In the table below are the distance to the site's neighbours and change in volume per atom of 13 point defects in crystals that contain antimony. These values were not taken from elsewhere but calculated by us with LDA in CP2K.

```
crystal,crystal structure,defect,mean distance to neighbours (Å),change in volume (%)
In8Sb3As2P3,Pm,6.25% Pb,2.7671,1.0
Bi2Sb2Te5Se,P-1,"Pb-doped, cell of 30 atoms",3.0954,-1.0
Zr3Ni3Sb4,I-43d,6.25% Sn,2.5108,0.0
GaSb,wurtzite,25% Ge,2.6402,2.0
ScGe2SbTe5,P3m1,25% Tl,3.2662,2.2
SbTe,P-3m1,"P-doped, cell of 36 atoms",3.0224,-1.7
CdSnSb2,I-42d,"25% In, +0.75% biaxial strain in the (001) plane",2.7946,-0.2
Al6SbAs4P,C222,25% Te,2.7060,3.9
Cd2Sn2Sb3P,C2,8.33% Bi,2.9371,1.5
In6SbAs4P,R3,"Si-doped, cell of 24 atoms",2.5439,-0.6
Ga3Sb2As,P3m1,"Zn-doped, cell of 24 atoms",2.5060,-0.8
Al2SbAs,C222,"Sn-doped, cell of 24 atoms",2.7285,1.8
GaBSb2,R3m,14.3% Sn,2.7003,1.8
```

We see no clear relation between the distance to the site's neighbours and the change in volume per atom in this table.